Crystals of space group R-3m that contain nitrogen: mean nearest-neighbour distance, minimum direct gap and density

Below are mean nearest-neighbour distance, minimum direct gap and density for 14 crystals of space group R-3m that contain nitrogen. The values come from r2SCAN+rVV10 calculations run in VASP. The mean atomic mass is not a calculated result. It follows from the formula.

```
crystal  mean atomic mass (u)  mean nearest-neighbour distance (Å)  minimum direct gap (eV)  density (g/cm³)
NaN3                    16.25                               1.4997                     4.82              1.9
MgTiN2                  25.05                               2.1081                     1.70              4.3
ScAlN2                  24.99                               2.1128                     3.00              4.2
ScGaN2                  35.67                               2.1668                     3.31              5.7
GaInN2                  53.14                               2.1888                     1.18              8.0
MgHfN2                  57.70                               2.2105                     2.80              8.7
MgZrN2                  35.89                               2.2353                     2.46              5.2
HfGeN2                  69.78                               2.2674                     1.45              9.2
ScInN2                  46.95                               2.2734                     3.02              6.5
HfNCl                   75.98                               2.3107                     2.87              7.5
ZrNCl                   46.89                               2.3381                     2.45              4.5
HfBrN                   90.80                               2.3677                     2.74              8.3
HfIN                   106.47                               2.4343                     2.50              8.6
ZrIN                    77.38                               2.4553                     2.15              6.1
```

Sorting by mean atomic mass brings out a trend. A higher mean atomic mass generally means a larger mean nearest-neighbour distance. MgHfN2 and ZrNCl go against this. MgHfN2 has the higher mean atomic mass (57.70 u against 46.89 u), yet its mean nearest-neighbour distance is smaller: 2.2105 Å against 2.3381 Å. The mean nearest-neighbour distance ranges from 1.4997 Å for NaN3 to 2.4553 Å for ZrIN. Down the group the mean nearest-neighbour distance shows no consistent rise or fall: MgTiN2 2.1081 Å, MgZrN2 2.2353 Å, MgHfN2 2.2105 Å.